**Fermi velocities for a set of crystals of two elements**

Using FLEUR with LDA, we calculated the Fermi velocities of 18 crystals of two elements. The results are tabulated here. The structures used here come from relaxations with PBE. Unlike the other columns, the mean atomic mass comes from the formula alone.

```
crystal  structure  mean atomic mass (u)  mean Fermi velocity (×10⁵ m/s)
Al2Mo       P4/mmm                  50.0                           4.190
MnAs     NiAs type                  64.9                           3.010
AlRh     CsCl type                  64.9                           5.412
VAl3        I4/mmm                  33.0                           2.118
Ti2Zn       I4/mmm                  53.7                           2.667
NiS      NiAs type                  45.4                           3.335
NbMn          Cmmm                  73.9                           3.568
LuAg     CsCl type                 141.4                           6.123
TaGe      P6_3/mmc                 126.8                           4.054
Pt2Si       I4/mmm                 139.4                          10.474
BeTe     NiAs type                  68.3                           5.409
MoP      NiAs type                  63.5                           5.821
GaCo     CsCl type                  64.3                           2.664
PdTe2    CdI2 type                 120.5                           6.061
TiAl          R-3m                  37.4                           2.815
InBi     CsCl type                 161.9                          10.828
AlTl3        P-6m2                 160.0                           8.605
TiTa          Cmmm                 114.4                           3.447
```

We find the lowest Fermi velocity for VAl3, 2.118 ×10⁵ m/s, and the highest for InBi, 10.828 ×10⁵ m/s. Crystals with a higher Fermi velocity tend to have a higher mean atomic mass as well. Compared with TiTa, MoP has a higher Fermi velocity (5.821 ×10⁵ m/s versus 3.447 ×10⁵ m/s) and yet a lower mean atomic mass (63.5 u versus 114.4 u). A further exception is Al2Mo: its Fermi velocity of 4.190 ×10⁵ m/s is higher than the 3.010 ×10⁵ m/s of MnAs, yet its mean atomic mass of 50.0 u is lower than that of MnAs (64.9 u). A mean Fermi velocity of 2.976 ×10⁵ m/s is found for the 3 crystals that contain titanium. The remaining crystals average 5.445 ×10⁵ m/s.